**Calculated substitution energy, distance to the site's neighbours and change in volume per atom for point defects in crystals that contain bromine**

The table below lists the substitution energy, distance to the site's neighbours and change in volume per atom of 7 point defects in crystals that contain bromine, calculated with PBE+D3(BJ) in the unnamed plane-wave code.

| crystal | crystal structure | defect | substitution energy (eV) | mean distance to neighbours (Å) | change in volume (%) |
|---|---|---|---|---|---|
| NaLiNb2Br12 | Pc | S-doped, cell of 32 atoms | 1.9 | 2.151 | 0.34 |
| Te6Br2O11 | Cmcm | Bi-doped, cell of 38 atoms | 0.3 | 2.211 | 1.16 |
| ZrHfBr8 | P2 | Te-doped, cell of 40 atoms | 2.8 | 2.727 | 0.61 |
| MoTe4Br | P-1 | P-doped, cell of 24 atoms | 0.9 | 2.626 | −2.35 |
| Au2IBr | Amm2 | Se-doped, cell of 32 atoms | 1.0 | 2.488 | −1.32 |
| Ti2BrN2Cl | Pmm2 | Te-doped, cell of 24 atoms | 2.6 | 2.776 | 1.68 |
| Cd2BrCl3 | P3m1 | Se-doped, cell of 24 atoms | 2.4 | 2.725 | −0.37 |

Crystals with a larger distance to the site's neighbours mostly have a higher substitution energy as well. P-doped MoTe4Br and S-doped NaLiNb2Br12 go against this. The distance to the site's neighbours of P-doped MoTe4Br is larger (2.626 Å against 2.151 Å), but its substitution energy is lower than that of S-doped NaLiNb2Br12 (0.9 eV against 1.9 eV). Of all the crystals here, Te-doped Ti2BrN2Cl has the largest distance to the site's neighbours (2.776 Å), while S-doped NaLiNb2Br12 has the smallest (2.151 Å). For these energies, the defects are taken as neutral, and any atoms added or removed are exchanged with the pure elements.